### Band gap, volume per atom and effective electron mass of selected crystals that contain sulfur

Below are 17 crystals that contain sulfur with their band gap, volume per atom and effective electron mass. The values come from HSE06+D3 calculations in VASP. The mean atomic mass column is obtained from the formula, not from the calculations.

```
crystal	structure	band gap (eV)	volume per atom (Å³)	mean atomic mass (u)	electron mass (mₑ)
H27C17S	P-1	3.6	8.189	6	4.0
H5C5SN3	P-1	3.1	10.865	10	2.0
H4CSN2	Pnma	4.6	10.891	10	1.3
H4CSN2	Pmc2_1	4.6	10.898	10	1.9
PH2C8SF3	P-1	2.3	12.798	15	3.3
H2C5S2N2	P2_1/c	2.5	13.454	14	3.8
HfS3	P2_1/m	1.9	20.576	69	0.6
GaS	R-3m	2.6	22.100	51	0.5
C4S3Cl4	P-1	3.2	22.631	26	1.7
SiS2	P2_1/c	4.3	23.877	31	0.6
InBiS3	R3m	1.9	24.352	84	0.2
GeS2	P2_1/c	3.7	25.550	46	0.8
CS14	R-3m	3.6	27.899	31	0.7
BiSb5Te3Se4S2	P1	1.2	28.958	105	0.2
Bi6Te3Se4S2	P-1	1.5	30.421	134	0.2
CS2	P4_2/mnm	4.1	30.910	25	1.5
La2Te2S	R-3m	1.7	35.621	113	0.5
```

Crystals that contain hydrogen (6 of them) have an average effective electron mass of 2.7 mₑ, and the others one of 0.7 mₑ. On the whole, the mean atomic mass is lower where the effective electron mass is larger. PH2C8SF3 and H4CSN2 (Pnma) go against this: PH2C8SF3 has the larger effective electron mass (3.3 mₑ against 1.3 mₑ), yet its mean atomic mass is higher (15 u against 10 u).